### Computed volume per atom and refractive index at 193 nm of selected crystals that contain gallium

The volume per atom and refractive index at 193 nm given here for 13 crystals that contain gallium are calculated values (PBEsol, VASP 6.6.1).

```
crystal              structure  volume per atom (Å³)  refractive index at 193 nm
AlGa4In3P8                  Pm                  22.0                         1.2
Mn4Ga5Ni                P4/mmm                  12.6                         1.7
AlGaTeSeS                   Cc                  26.5                         1.9
Ga2InAgS4                 I4/m                  21.3                         1.9
GaCd2AgO4                  I-4                  14.8                         1.9
Ga4InAg3S8                P4/m                  20.2                         2.0
GaInCuO4                   R3m                  11.6                         2.1
ZnGa2In2CuO8                Pm                  11.7                         2.1
AgGaS2                  I4/mcm                  19.3                         2.2
InGaZnO4                   R3m                  11.7                         2.2
GaIr                      Pnma                  14.7                         2.4
GdGaO3        cubic perovskite                  11.0                         2.6
PrGaO3        cubic perovskite                  11.3                         2.8
```

A larger volume per atom is mostly accompanied by a lower refractive index at 193 nm in this table. Although the volume per atom of Ga4InAg3S8 (20.2 Å³) is larger than that of Mn4Ga5Ni (12.6 Å³), the refractive index at 193 nm of Ga4InAg3S8 (2.0) is higher than that of Mn4Ga5Ni (1.7). The mean refractive index at 193 nm is 2.3 over the 6 entries that contain oxygen and 1.9 over all other entries.